## Calculated effective electron mass, minimum direct gap and density for crystals that contain titanium

Below, the effective electron mass, minimum direct gap and density are listed for 9 crystals that contain titanium. These values were obtained from calculations with PBEsol+U in the unnamed code.

| crystal | structure | electron mass (mₑ) | minimum direct gap (eV) | density (g/cm³) |
|---|---|---|---|---|
| TiSnPb2O6 | Fm-3m | 0.281 | 2.57 | 8.79 |
| Ba2TiSnO6 | P4/mmm | 0.309 | 2.35 | 6.71 |
| HfTiPb2O6 | P4mm | 0.310 | 2.77 | 9.13 |
| ZrTiPb2O6 | Pmm2 | 0.315 | 2.71 | 7.93 |
| BaCaTi2O6 | Fm-3m | 0.679 | 2.31 | 5.08 |
| ZrTi3O8 | C222 | 0.729 | 2.58 | 4.14 |
| KLuTi2O6 | Amm2 | 1.540 | 3.07 | 5.77 |
| RbLuTi2O6 | Amm2 | 1.636 | 3.06 | 6.30 |
| TiSiO4 | F-43m | 3.350 | 4.48 | 1.87 |

- A tendency can be seen for the density to be lower where the effective electron mass is larger.
- An exception is seen with RbLuTi2O6 and BaCaTi2O6: RbLuTi2O6 has the larger effective electron mass (1.636 mₑ against 0.679 mₑ), yet its density (6.30 g/cm³) is higher than that of BaCaTi2O6 (5.08 g/cm³).
- The effective electron mass ranges from 0.281 mₑ for TiSnPb2O6 to 3.350 mₑ for TiSiO4.
- The mean effective electron mass is 0.302 mₑ among the 3 crystals that contain lead and 1.374 mₑ among the others.

These results say nothing about whether each crystal can be made, and some of the crystals exist only on paper.